## Computed values: volume per atom, elastic constant C44, shear modulus and density of crystals of space group P-6m2 that contain nitrogen

Here are 14 crystals of space group P-6m2 that contain nitrogen. For each one the table gives the volume per atom, elastic constant C44, shear modulus and density. These are calculated values, from PET-MAD-S 1.6 runs in UPET 0.3.1.

| crystal | volume per atom (Å³) | C44 (GPa) | shear modulus (GPa) | density (g/cm³) |
|---|---|---|---|---|
| Mg2MoN2F | 11.2 | 21 | 60.77 | 4.74 |
| ScV2N2Cl | 12.2 | 70 | 92.32 | 4.76 |
| Ga2CuGeN4 | 10.9 | 70 | 77.53 | 6.32 |
| Nb4AlSiN2 | 13.7 | 147 | 103.36 | 6.89 |
| LiTaNCl | 13.2 | 11 | 37.59 | 7.48 |
| TiNb2MoN4 | 10.4 | 212 | 200.39 | 7.73 |
| TiNb5N6 | 10.5 | 169 | 184.42 | 7.85 |
| Nb2Mo3N5 | 10.4 | 113 | 136.79 | 8.67 |
| NbMo3N4 | 10.2 | 194 | 164.63 | 8.86 |
| TaNb3N4 | 10.7 | 179 | 182.81 | 10.03 |
| HfNb2WN4 | 10.7 | 153 | 161.59 | 11.70 |
| Zr2W3N5 | 10.9 | 135 | 150.66 | 12.20 |
| TaMoN2 | 10.4 | 142 | 136.30 | 12.23 |
| Ta2MoN3 | 10.5 | 130 | 166.75 | 13.11 |

Compare the shear modulus with the elastic constant C44. In most cases the crystal whose shear modulus is higher also has the higher elastic constant C44. Compare Ta2MoN3 and Nb4AlSiN2. Ta2MoN3 has the higher shear modulus, 166.75 GPa against 103.36 GPa. But its elastic constant C44, 130 GPa, is lower than the 147 GPa of Nb4AlSiN2. Of all the crystals here, TiNb2MoN4 has the highest elastic constant C44: 212 GPa. At the other end sits LiTaNCl, with 11 GPa.